**How films with (101) faces compare: work function and density of states near the Fermi level**

Here are 10 films with (101) faces with their work function and density of states near the Fermi level. None of these numbers were measured. They come from r2SCAN calculations run in the unnamed plane-wave code. The crystal structures were relaxed beforehand with a different method, PBEsol.

| crystal | crystal structure | film | work function (eV) | DOS within 0.2 eV of the Fermi level (states/eV per atom) |
|---|---|---|---|---|
| FeNi(101) | P4/mmm | 10.1 Å | 4.968 | 0.681 |
| CoMo(101) | P4/mmm | 17.0 Å | 5.071 | 0.781 |
| Fe2B(101) | I4/mcm | 4.8 Å | 4.266 | 0.432 |
| Zr2Ga(101) | I4/mcm | 10.5 Å | 3.592 | 0.936 |
| KFe2As2(101) | I4/mmm | 3.6 Å | 4.502 | 0.519 |
| BaMn2P2(101) | I4/mmm | 3.6 Å | 3.692 | 0.566 |
| Fe3Ni5Ru2(101) | – | 10 Å, Ru at the surface | 5.234 | 0.634 |
| Tl2Au(101) | I4/mcm | 4.4 Å | 3.700 | 0.457 |
| TiSb2(101) | I4/mcm | 6.5 Å | 4.382 | 0.500 |
| AgAu(101) | P4/mmm | 7.0 Å | 4.820 | 0.252 |

Does the work function follow the density of states near the Fermi level here? Not in any clear way. At the top for density of states near the Fermi level stands Zr2Ga(101), with 0.936 states/eV per atom. At the bottom stands AgAu(101), with 0.252 states/eV per atom.